This table summarizes densities of states near the Fermi level of 13 crystals of space group Cmcm, as computed at the PBEsol level with VASP. Crystal structures were relaxed beforehand with PBE. Mean atomic mass is derived from composition, not from the calculations.

| crystal | mean atomic mass (u) | DOS within 0.2 eV of the Fermi level (states/eV per atom) |
|---|---|---|
| Li2Mg | 12.73 | 0.49 |
| ZrSiH3 | 24.47 | 0.17 |
| LiNiSi2 | 30.45 | 0.40 |
| CrB | 31.40 | 0.69 |
| Fe2CoNi | 57.33 | 0.90 |
| SrSi | 57.85 | 0.39 |
| Zr3VN | 67.72 | 0.89 |
| Zr3ZnN | 70.61 | 0.67 |
| NiCu2Sn | 76.12 | 0.45 |
| ZrGe | 81.93 | 0.36 |
| WSiGe | 94.85 | 0.16 |
| Zr3BiN | 99.33 | 0.65 |
| RhRu3 | 101.53 | 1.05 |

We see no systematic dependence of mean atomic mass on density of states near the Fermi level here. Crystals that contain silicon (4 in total) have a mean density of states near the Fermi level of 0.28 states/eV per atom, against 0.68 states/eV per atom for the others. Densities of states near the Fermi level range from 0.16 states/eV per atom for WSiGe to 1.05 states/eV per atom for RhRu3.